Values for elastic constant C11, maximum zone-centre phonon frequency without LO shift, Young's modulus and transverse speed of sound of 12 crystals of three elements come from PBE calculations run in VASP.

| crystal | C11 (GPa) | max. phonon at Γ, no LO shift (cm⁻¹) | Young's modulus (GPa) | transverse speed of sound (km/s) |
|---|---|---|---|---|
| Cs2SnI6 (Fm-3m) | 10 | 150 | 9 | 0.9 |
| CaCd2As2 (P-3m1) | 98 | 178 | 73 | 2.3 |
| MgHgSe2 (P3m1) | 65 | 255 | 39 | 1.6 |
| AlInBi2 (P3m1) | 58 | 261 | 43 | 1.6 |
| Ga3As2P (I-4m2) | 132 | 336 | 108 | 3.0 |
| KNiF3 (cubic perovskite) | 130 | 376 | 93 | 3.1 |
| Co3PdSi4 (R3) | 312 | 394 | 219 | 3.4 |
| BaZn2B2 (I4/mmm) | 171 | 422 | 82 | 2.4 |
| YScN2 (I4_1/amd) | 335 | 474 | 291 | 4.8 |
| In2Cd2O5 (P6_3/mmc) | 158 | 551 | 73 | 2.0 |
| Ga2CdO4 (spinel) | 192 | 669 | 145 | 2.9 |
| Si4SnC5 (I-4m2) | 434 | 861 | 364 | 6.1 |

A higher Young's modulus usually goes with a higher transverse speed of sound. An exception: Ga2CdO4 has a higher Young's modulus than KNiF3 (145 GPa, 93 GPa), and still its transverse speed of sound is lower (2.9 km/s, 3.1 km/s). At 364 GPa, the Young's modulus of Si4SnC5 is the highest here. The Young's modulus of Cs2SnI6, 9 GPa, is the lowest.